In GPAW, we ran PW91 calculations on 9 films that contain hafnium. The table holds the resulting work function and density of states near the Fermi level. The structures used here come from an earlier relaxation with PBE, not with the method of the present calculations.

\begin{tabular}{lrrrr}
\hline
crystal & crystal structure & film & work function (eV) & DOS within 0.2 eV of the Fermi level (states/eV per atom) \\
\hline
ZrHfCo4Si4(010) & C2/m & 7.5 Å & 4.551 & 1.052 \\
HfTiSi4(010) & Amm2 & 3.6 Å & 4.506 & 0.901 \\
ZrHfZn2(110) & P4mm & 8.7 Å & 3.865 & 0.874 \\
HfTiSi2(100) & Pmn2\_1 & 7.4 Å & 3.792 & 0.606 \\
HfTiSi2Ge2(100) & C2 & 8.8 Å & 4.106 & 0.504 \\
HfC(110) & rock salt & 11.5 Å & 3.713 & 0.356 \\
HfN(001) & rock salt & 11.3 Å & 2.341 & 0.326 \\
HfTaNbC3(110) & I4mm & 9.1 Å & 3.518 & 0.241 \\
HfTiC2(001) & – & 9 Å, Hf at the surface & 3.915 & 0.188 \\
\hline
\end{tabular}

The density of states near the Fermi level ranges from 0.188 states/eV per atom for HfTiC2(001) to 1.052 states/eV per atom for ZrHfCo4Si4(010). If you compare the work function and the density of states near the Fermi level column, you will see that a larger work function mostly goes with a higher density of states near the Fermi level. One exception is HfTiC2(001), whose work function of 3.915 eV is larger than the 3.713 eV of HfC(110), whilst its density of states near the Fermi level, 0.188 states/eV per atom, is lower than 0.356 states/eV per atom. The 3 crystals that contain carbon have a mean density of states near the Fermi level of 0.262 states/eV per atom, the others one of 0.711 states/eV per atom. The work function is practically the same for ZrHfZn2(110) (3.865 eV) and for HfTiC2(001) (3.915 eV). Even so, the density of states near the Fermi level of ZrHfZn2(110) is 0.874 states/eV per atom and that of HfTiC2(001) is 0.188 states/eV per atom.